Collected here are the net spin moment per atom and work function of 6 films that contain gadolinium, as obtained from LDA calculations in VASP 6.6.1.

| crystal | crystal structure | film | net moment per atom (μB) | work function (eV) |
|---|---|---|---|---|
| GdLu2Sb3(001) | – | 9 Å, Lu at the surface | 1.2 | 4.342 |
| GdY2Sb3(001) | – | 9 Å, Y at the surface | 1.2 | 4.191 |
| GdSb(001) | rock salt | 9.2 Å | 3.5 | 4.155 |
| CaGdGe2(001) | – | 8 Å, Gd at the surface | 1.7 | 3.410 |
| Gd3Y2N5(001) | – | 12 Å, Y at the surface | 2.1 | 3.307 |
| GdN(001) | rock salt | 4.9 Å | 3.5 | 2.563 |

GdY2Sb3(001) and GdSb(001) have nearly the same work function, 4.191 eV and 4.155 eV, but clearly different net spin moment per atom, 1.2 μB and 3.5 μB. In most cases, a crystal with a larger work function has a smaller net spin moment per atom. Compared with Gd3Y2N5(001), GdSb(001) has the larger work function (4.155 eV against 3.307 eV). Even so, its net spin moment per atom is larger: 3.5 μB against 2.1 μB.